## Distance to the site's neighbours and change in volume per atom of point defects in crystals that contain gallium from calculation

The table below collects the calculated distance to the site's neighbours and change in volume per atom of 11 point defects in crystals that contain gallium, obtained with MACE-MPA-0 in MACE.

| crystal | crystal structure | defect | mean distance to neighbours (Å) | change in volume (%) |
|---|---|---|---|---|
| MnGa4 | Im-3m | Fe-doped, cell of 30 atoms | 2.4191 | −1.2 |
| AlGa3O6 | Cm | 11.1% Zn | 2.1181 | 1.2 |
| Ga2AsN | P3m1 | 25% C | 2.0553 | −0.8 |
| Al2GaInSb4 | Cm | Sn-doped, cell of 32 atoms | 2.8685 | 1.2 |
| Al2Ga3As5 | R3m | 6.67% Sn | 2.6169 | 1.6 |
| LaGaO3 | R-3c | 4.17% P | 2.2165 | 3.9 |
| Ca2Ga2O5 | Ima2 | 12.5% Cd | 2.1772 | 2.5 |
| Ga2AsP | R3m | 25% Si | 2.3832 | −1.9 |
| GaInAs2 | R3m | C-doped, cell of 28 atoms | 2.1848 | −4.1 |
| GaIn2Te3 | P-3m1 | 25% Sn | 3.1592 | 1.0 |
| Al2Ga3InN6 | P3m1 | Ge-doped, cell of 36 atoms | 2.3645 | 4.2 |

At the top of the range in distance to the site's neighbours stands GaIn2Te3 with 25% Sn with 3.1592 Å, while Ga2AsN with 25% C, with 2.0553 Å, sits at the bottom. Across these crystals, the distance to the site's neighbours does not follow the change in volume per atom in any evident way. On average, the distance to the site's neighbours is 2.6442 Å for the 4 crystals that contain indium, against 2.2838 Å for the rest.